This exercise uses calculated data for 9 point defects in crystals that contain palladium. The table gives distance to the site's neighbours, substitution energy and density of states near the Fermi level, obtained with r2SCAN in VASP 6.6.1.

<table>
<tr><th>crystal</th><th>crystal structure</th><th>defect</th><th>mean distance to neighbours (Å)</th><th>substitution energy (eV)</th><th>DOS within 0.4 eV of the Fermi level (states/eV per atom)</th></tr>
<tr><td>PdIrGe</td><td>P4/nmm</td><td>Pb-doped, cell of 24 atoms</td><td>2.696</td><td>1.6</td><td>0.638</td></tr>
<tr><td>PdPtGe</td><td>P-62m</td><td>Ga-doped, cell of 27 atoms</td><td>2.639</td><td>-0.3</td><td>0.259</td></tr>
<tr><td>SrPd2As2</td><td>I4/mmm</td><td>Ge-doped, cell of 25 atoms</td><td>2.505</td><td>0.2</td><td>0.429</td></tr>
<tr><td>Pd2Si</td><td>antifluorite</td><td>Ga-doped, cell of 24 atoms</td><td>2.524</td><td>0.0</td><td>0.432</td></tr>
<tr><td>PdAs2</td><td>Pa-3</td><td>P-doped, cell of 24 atoms</td><td>2.423</td><td>0.0</td><td>0.204</td></tr>
<tr><td>Pd</td><td>fcc</td><td>Ti-doped, cell of 27 atoms</td><td>2.728</td><td>-3.5</td><td>1.413</td></tr>
<tr><td>SrPd2Ge2</td><td>I4/mmm</td><td>As-doped, cell of 25 atoms</td><td>2.595</td><td>-0.4</td><td>0.507</td></tr>
<tr><td>ZnPd6Pb</td><td>P4/mmm</td><td>Ag-doped, cell of 32 atoms</td><td>2.821</td><td>1.0</td><td>0.806</td></tr>
<tr><td>PdTe</td><td>NiAs type</td><td>In-doped, cell of 32 atoms</td><td>2.946</td><td>0.6</td><td>0.512</td></tr>
</table>

Look at the column for the distance to the site's neighbours. Its largest entry, 2.946 Å, is that of In-doped PdTe. Its smallest entry, 2.423 Å, is that of P-doped PdAs2. Next we compare the density of states near the Fermi level with the distance to the site's neighbours. Crystals with a higher density of states near the Fermi level mostly have a larger distance to the site's neighbours as well. Ga-doped Pd2Si and Ga-doped PdPtGe run against this tendency. Although Ga-doped Pd2Si has the higher density of states near the Fermi level (0.432 states/eV per atom, compared with 0.259 states/eV per atom for Ga-doped PdPtGe), its distance to the site's neighbours of 2.524 Å is smaller than the 2.639 Å of Ga-doped PdPtGe.

All defects here carry no charge. The energies refer to exchange of atoms with the pure elements.